We ran SevenNet-0+D3(BJ) in SevenNet on 13 crystals of space group Pm. What came out is the bulk modulus and formation energy you see in the table. One column doesn't come from the calculations: the mean atomic mass. You get that from the formula.

```
crystal        bulk modulus (GPa)  formation energy (eV/atom)  mean atomic mass (u)
In8As3P5                       59                       −0.17                  81.1
InSb3Te5Se                     43                       −0.22                 119.7
CdHg5Se5S                      41                       −0.25                 128.5
Bi4Sb4Te5SeS6                  42                       −0.28                 111.6
AlGa3B2P6                      94                       −0.28                  37.0
Bi2Sb2TeSe2S3                  36                       −0.32                 104.3
Sb8Se3S9                       30                       −0.37                  75.0
Ga8As3P5                       75                       −0.37                  58.6
Al8As3P5                       89                       −0.53                  37.2
Bi4S4ICl3                      23                       −0.78                  99.8
HfSnSe2S2                      37                       −1.00                  86.5
Al4GaInN6                     192                       −1.08                  31.4
MgZnSn2O6                     156                       −1.78                  42.3
```

Now compare the mean atomic mass with the bulk modulus. A higher mean atomic mass mostly comes with a lower bulk modulus. The trend isn't perfect. Compare InSb3Te5Se with Sb8Se3S9. Mean atomic mass: 119.7 u and 75.0 u. Bulk modulus: 43 GPa and 30 GPa. So InSb3Te5Se has the higher mean atomic mass, but its bulk modulus is higher. Now group them. Crystals that contain aluminium: 3 of them, mean bulk modulus 125 GPa. All the others: mean bulk modulus 54 GPa.

A caveat. Not all of these crystals may be makeable. This kind of calculation does not say. Some are known only on paper.